Using VASP and HSE06, we obtained the minimum direct gap and electron affinity of 8 films that contain lutetium, listed in the table that follows. The crystal structures had been relaxed with PBE before these calculations.

| crystal | crystal structure | film | minimum direct gap (eV) | electron affinity (eV) |
|---|---|---|---|---|
| Lu2YSc3In3N9(010) | – | 7 Å, Lu at the surface | 2.5 | 2.376 |
| LuF3(11-20) | P-3m1 | 7.7 Å | 8.8 | 1.645 |
| NaLuO2(001) | I4_1/amd | 7.5 Å | 4.1 | 1.349 |
| Lu2Sc4Al3N9(10-10) | – | 8 Å, Lu at the surface | 1.3 | 2.691 |
| LuY2Ni3Sb3(11-20) | P3m1 | 9.0 Å | 0.5 | 3.223 |
| LuYSe2F2(11-20) | R-3m | 6.1 Å | 3.0 | 2.506 |
| LaLuO3(11-20) | P3m1 | 5.6 Å | 3.7 | 1.297 |
| Na2LaLuS4(010) | C2/m | 10.1 Å | 3.0 | 2.294 |

On the whole, the minimum direct gap falls as the electron affinity rises. One departure concerns LuF3(11-20) and LaLuO3(11-20). With 1.645 eV, LuF3(11-20) has a larger electron affinity than LaLuO3(11-20) with 1.297 eV, but its minimum direct gap is larger: 8.8 eV compared with 3.7 eV.